For each of 11 point defects in crystals that contain copper the table gives maximum atomic spin moment and density of states near the Fermi level from PBE calculations run in FLEUR. Structures were relaxed beforehand with PBEsol.

| crystal | crystal structure | defect | max. spin moment of an atom (μB) | DOS within 0.4 eV of the Fermi level (states/eV per atom) |
|---|---|---|---|---|
| Ni2CuO4 | spinel | 25% Pd | 0.607 | 0.455 |
| ZnCu | CsCl type | 25% Fe | 1.205 | 0.321 |
| Co2CuAg | P-6m2 | 25% Au | 1.783 | 0.874 |
| CoCuPt | P3m1 | 25% Ag | 1.802 | 0.940 |
| CoCu2Pt3 | P3m1 | 16.7% Ir | 1.883 | 0.827 |
| CoCuPt2 | Pmmm | 25% Pd | 1.993 | 0.936 |
| Co2Cu | P-3m1 | 12.5% Fe | 2.266 | 0.864 |
| Co9Cu5 | P3m1 | 11.1% Fe | 2.291 | 0.843 |
| Mn3CuAs2 | P4mm | 25% P | 3.071 | 0.598 |
| AlFeCu3Pd3 | P-4m2 | 16.7% Ga | 3.103 | 0.616 |
| Cu | fcc | Mn-doped, cell of 27 atoms | 3.471 | 0.334 |

Of all entries, Mn-doped Cu reaches the largest maximum atomic spin moment, 3.471 μB, while Ni2CuO4 with 25% Pd has the smallest maximum atomic spin moment, 0.607 μB. The table shows no clear relation between maximum atomic spin moment and density of states near the Fermi level.